**Calculated defect formation energy and gap between filled and empty levels of oxygen vacancies**

In the following table I have gathered the defect formation energy and gap between filled and empty levels of 8 oxygen vacancies, which were obtained from r2SCAN calculations carried out in VASP.

| crystal | crystal structure | defect | defect formation energy (eV) | gap between filled and empty levels (eV) |
|---|---|---|---|---|
| BiSbO4 | Cmmm | O vacancy (3-fold site), cell of 23 atoms | 2.012 | 1.493 |
| ZnPt3O6 | Cmmm | O vacancy (4-fold site), cell of 29 atoms | 3.132 | 0.000 |
| ZnSb2O4 | P4_2/mbc | O vacancy (next to 1 Sb and 2 Zn), cell of 27 atoms | 4.090 | 1.293 |
| MgZn4CdO6 | P3m1 | O vacancy (site 3 of 6), cell of 35 atoms | 4.271 | 0.942 |
| LaP3O9 | C222_1 | O vacancy (site 1 of 5), cell of 25 atoms | 4.278 | 5.219 |
| Mg2ZnCdO4 | Cm | O vacancy (site 2 of 8), cell of 31 atoms | 4.446 | 1.624 |
| AlAgO2 | R-3m | O vacancy, cell of 27 atoms | 5.102 | 1.136 |
| Ba4Zr3SnO12 | P4/mmm | O vacancy (site 2 of 5), cell of 39 atoms | 7.098 | 0.000 |

Of all the crystals in the table, the O vacancy in Ba4Zr3SnO12 has the highest defect formation energy at 7.098 eV, while the O vacancy in BiSbO4 has the lowest defect formation energy at 2.012 eV. Knowing the gap between filled and empty levels of a crystal in this table does not give a clear indication of its defect formation energy. The defects are taken to be neutral, and their energies are given for atoms exchanged with the pure elements.